Table of degree of spin polarisation near the Fermi level and net spin moment per atom for crystals of space group P3m1 that contain sulfur

The table below lists degree of spin polarisation near the Fermi level and net spin moment per atom for 13 crystals of space group P3m1 that contain sulfur, calculated with PBE in CP2K. All structures had first been relaxed using PBE+D3(BJ). Unlike the other columns, the mean atomic mass is taken from the formula rather than calculated.

<table>
<tr><th>crystal</th><th>mean atomic mass (u)</th><th>degree of spin polarisation (%)</th><th>net moment per atom (μB)</th></tr>
<tr><td>V2TeSeS2</td><td>62.1</td><td>58</td><td>0.287</td></tr>
<tr><td>VPtSe3S</td><td>85.8</td><td>76</td><td>0.212</td></tr>
<tr><td>VSnSe2S2</td><td>65.3</td><td>74</td><td>0.176</td></tr>
<tr><td>ZrVSe2S2</td><td>60.7</td><td>64</td><td>0.176</td></tr>
<tr><td>VMoSeS3</td><td>53.7</td><td>51</td><td>0.131</td></tr>
<tr><td>VMoSe2S2</td><td>61.5</td><td>39</td><td>0.128</td></tr>
<tr><td>VWTeS3</td><td>76.4</td><td>52</td><td>0.120</td></tr>
<tr><td>VSn2Se3S3</td><td>69.1</td><td>73</td><td>0.119</td></tr>
<tr><td>Re2TeSeS2</td><td>107.2</td><td>15</td><td>0.082</td></tr>
<tr><td>TiWTeS3</td><td>75.9</td><td>46</td><td>0.077</td></tr>
<tr><td>ReMo2S6</td><td>63.4</td><td>20</td><td>0.052</td></tr>
<tr><td>NbReSe3S</td><td>91.3</td><td>10</td><td>0.040</td></tr>
<tr><td>ReMoSe3S</td><td>91.9</td><td>7</td><td>0.033</td></tr>
</table>

Of all entries, VPtSe3S shows the highest degree of spin polarisation near the Fermi level (76 %) and ReMoSe3S the lowest (7 %). On the whole, the degree of spin polarisation near the Fermi level rises with the net spin moment per atom: where the net spin moment per atom is larger, the degree of spin polarisation near the Fermi level is mostly higher too. Compare VMoSeS3 and VSn2Se3S3: net spin moment per atom 0.131 μB and 0.119 μB, degree of spin polarisation near the Fermi level 51 % and 73 %. Here the crystal with the larger net spin moment per atom has the lower degree of spin polarisation near the Fermi level, against the trend.